For 11 crystals that contain titanium, I ran HSE06 calculations in PySCF 2.15.1 and collected the minimum direct gaps in the table below. Before these calculations, the structures had been relaxed with PBE. The calculations do not produce the mean atomic mass. It is taken from the formula.

| crystal | structure | mean atomic mass (u) | minimum direct gap (eV) |
|---|---|---|---|
| TiSiO4 | F-43m | 23 | 5.756 |
| TiO2 | Fd-3m | 27 | 4.615 |
| CaTiO3 | Amm2 | 27 | 4.491 |
| BaTiO3 | R3m | 47 | 4.466 |
| PbTiO3 | P4mm | 61 | 3.817 |
| PbTiO3 | Amm2 | 61 | 3.732 |
| SrTiO3 | cubic perovskite | 37 | 3.556 |
| TiO2 | fluorite | 27 | 3.247 |
| TiO2 | rutile | 27 | 3.144 |
| TiSiO4 | Cmmm | 23 | 2.465 |
| TiC | zinc blende | 30 | 1.102 |

In this table the minimum direct gap and the mean atomic mass show no clear relation. CaTiO3 and BaTiO3 have nearly the same minimum direct gap (4.491 eV and 4.466 eV), but clearly different mean atomic masses: 27 u and 47 u.